The table lists the minimum direct gap and Debye temperature of 15 crystals of space group P-3m1 that contain oxygen, calculated with PBEsol in the unnamed plane-wave code. Unlike the other columns, the mean atomic mass requires no calculation beyond the formula.

| crystal | minimum direct gap (eV) | mean atomic mass (u) | elastic Debye temperature (K) |
|---|---|---|---|
| ScGaCu2O4 | 1.54 | 38 | 455.15 |
| ScInW2O8 | 3.30 | 55 | 235.24 |
| Ti3SnPb2O9 | 1.33 | 55 | 516.60 |
| SrCaO2 | 3.28 | 40 | 461.00 |
| LaLuAl2O6 | 3.65 | 46 | 472.76 |
| Y2O3 | 4.55 | 45 | 425.88 |
| ScGa2InO6 | 2.33 | 40 | 553.65 |
| Ba2SrTi3O9 | 1.97 | 43 | 636.64 |
| K3NaSe2O8 | 3.82 | 30 | 309.96 |
| Ca2MgO3 | 4.37 | 25 | 691.97 |
| Ba3Zr2PbO9 | 3.19 | 63 | 465.78 |
| LaYAl2O6 | 3.69 | 38 | 512.11 |
| Ba3ZrSn2O9 | 3.07 | 59 | 507.96 |
| Ba2CaTi3O9 | 2.00 | 40 | 645.03 |
| AlInCu2O4 | 1.30 | 42 | 425.87 |

The Debye temperature ranges from 235.24 K for ScInW2O8 to 691.97 K for Ca2MgO3. Across these crystals, knowing the mean atomic mass tells little about the Debye temperature. Among the 3 crystals that contain titanium, the mean Debye temperature is 599.42 K, against 459.78 K for all other entries.

Calculations of this kind do not show whether all of these crystals can be made, and some of them exist only on paper.